For 9 point defects in crystals that contain aluminium, the distance to the site's neighbours and change in volume per atom were obtained from PET-OMat-S calculations carried out in UPET 0.3.1, and the results are compiled below.

```
crystal     crystal structure                      defect  mean distance to neighbours (Å)  change in volume (%)
Zn3Al2Se6                  R3   I-doped, cell of 44 atoms                           2.9529                  1.63
AlTlAsP                  P3m1                    12.5% Sn                           2.7630                  1.15
Al4InAs2P3                R3m  Ge-doped, cell of 30 atoms                           2.4682                  1.27
AlCo                CsCl type  Cr-doped, cell of 32 atoms                           2.4659                 -0.03
AlIn7N8                 P-42m                    7.14% Hg                           2.3108                  0.67
Al3In2N5                 R-3m  Sc-doped, cell of 40 atoms                           2.2637                 -0.75
Al5GaN6                  P3m1  Mg-doped, cell of 48 atoms                           2.0199                  0.86
MgAl2O4                  Cmcm  Co-doped, cell of 70 atoms                           1.9678                  0.13
AlBN2                    P3m1  Si-doped, cell of 36 atoms                           1.7369                 -1.39
```

The upper end of the distance to the site's neighbours range is occupied by I-doped Zn3Al2Se6 (2.9529 Å) and the lower end by Si-doped AlBN2 (1.7369 Å). As a general tendency, crystals whose distance to the site's neighbours is larger also have a larger change in volume per atom. An exception is provided by Cr-doped AlCo and Mg-doped Al5GaN6: Cr-doped AlCo has the larger distance to the site's neighbours (2.4659 Å against 2.0199 Å), yet its change in volume per atom is smaller (-0.03 % against 0.86 %). A mean distance to the site's neighbours of 2.0828 Å is found for the 4 crystals that contain nitrogen, and of 2.5236 Å for the others.